## Calculated maximum atomic spin moment, maximum atomic orbital moment and band gap of crystals that contain barium

The following table contains 6 crystals that contain barium. For each, the maximum atomic spin moment, maximum atomic orbital moment and band gap were computed with r2SCAN+SOC in VASP. All calculations were performed on structures that had been relaxed beforehand with HSE06.

```
crystal,max. spin moment of an atom (μB),max. orbital moment of an atom (μB),band gap (eV)
BaCaRuBO6 (F-43m),1.811,0.028,0.21
Ba2RuBO6 (Fm-3m),1.795,0.028,0.31
BaCaAlRuO6 (F-43m),1.931,0.023,0.51
Ba2AlRuO6 (Fm-3m),1.903,0.022,0.57
Ba2ScRuO6 (Fm-3m),1.984,0.020,0.57
BaNaVF6 (P312),1.858,0.026,1.12
```

Across the table, the maximum atomic orbital moment tends to decrease as the maximum atomic spin moment increases, though not in every case. Not every pair follows the trend, however. BaCaAlRuO6 has a larger maximum atomic spin moment than Ba2AlRuO6, with 1.931 μB compared with 1.903 μB, but its maximum atomic orbital moment of 0.023 μB is larger than the 0.022 μB of Ba2AlRuO6.